### Results for point defects in crystals that contain calcium: maximum shift of a host atom, maximum gap near the Fermi level and maximum atomic spin moment

Calculations with r2SCAN, carried out in VASP, gave the maximum shift of a host atom, maximum gap near the Fermi level and maximum atomic spin moment of 9 point defects in crystals that contain calcium shown in the table.

| crystal | crystal structure | defect | max. shift of a host atom (Å) | max. gap near the Fermi level (eV) | max. spin moment of an atom (μB) |
|---|---|---|---|---|---|
| Na3CaYSe4 | P-43m | Y vacancy, cell of 35 atoms | 0.58 | 3.06 | 0.31 |
| K2CaC2O6 | R-3m | C vacancy, cell of 32 atoms | 0.62 | 3.23 | 0.76 |
| Ba2CaWO6 | I4/m | O vacancy (6-fold site), cell of 29 atoms | 0.12 | 2.57 | 0.01 |
| Ca2PbO4 | Pbam | Ca vacancy, cell of 27 atoms | 0.29 | 1.52 | 0.57 |
| CaLiP | P-62m | P vacancy (next to 3 Ca and 6 Li), cell of 26 atoms | 0.11 | 0.62 | 0.04 |
| CaLiN | Pnma | Ca-on-Li antisite, cell of 24 atoms | 0.19 | 1.71 | 0.05 |
| CaCl2 | Pnnm | Cl vacancy, cell of 23 atoms | 0.12 | 3.99 | 0.05 |
| CaH2 | Pnma | H interstitial, cell of 25 atoms | 0.13 | 1.94 | 0.09 |
| CaBr2 | – | Br vacancy, sheet, cell of 35 atoms | 0.11 | 3.69 | 0.05 |

On the whole, the maximum atomic spin moment and the maximum shift of a host atom rose together: crystals whose maximum atomic spin moment was larger mostly also had a larger maximum shift of a host atom. For the Br vacancy in CaBr2 and the O vacancy in Ba2CaWO6, the relation was reversed: the Br vacancy in CaBr2 had the larger maximum atomic spin moment (0.05 μB, compared with 0.01 μB), yet its maximum shift of a host atom (0.11 Å) was smaller than that of the O vacancy in Ba2CaWO6 (0.12 Å).